Volume per atom, formation energy and longitudinal speed of sound of crystals of space group Amm2

The table below holds calculated values of volume per atom, formation energy and longitudinal speed of sound for 13 crystals of space group Amm2. All of them come from PET-OMat-S runs in UPET 0.3.1.

```
crystal      volume per atom (Å³)  formation energy (eV/atom)  longitudinal speed of sound (km/s)
NbMnB2                      10.13                      -0.544                               8.110
TiAl4Ni                     14.70                      -0.382                               7.088
Mn2FeCo3P3                  11.17                      -0.600                               6.529
Zr2HfAl3Ni3                 15.88                      -0.648                               5.413
Ni5IrWMo                    12.43                      -0.101                               5.411
Co9Pd                       11.32                       0.022                               5.398
CoCu                        11.35                       0.108                               5.308
TiTaNb2Co4                  13.99                      -0.188                               5.180
Zr2NiPt                     18.14                      -0.784                               4.558
Ga3InSb3As                  29.92                      -0.164                               3.867
Mg7PbTe2Se6                 30.25                      -1.032                               3.691
Cd3CoSe4                    27.60                      -0.422                               3.588
Co2CuAg3Sn2                 16.52                       0.194                               3.536
```

The table shows a tendency for the longitudinal speed of sound to decrease as the volume per atom increases. TiAl4Ni and Co9Pd go against this tendency: TiAl4Ni has the larger volume per atom (14.70 Å³ against 11.32 Å³), yet its longitudinal speed of sound is higher (7.088 km/s against 5.398 km/s). Likewise, Zr2HfAl3Ni3 shows a larger volume per atom than CoCu (15.88 Å³ versus 11.35 Å³) and still has a longitudinal speed of sound (5.413 km/s) that is higher than that of CoCu (5.308 km/s). Of all entries, Mg7PbTe2Se6 reaches the largest volume per atom (30.25 Å³), while NbMnB2 stays at the smallest (10.13 Å³).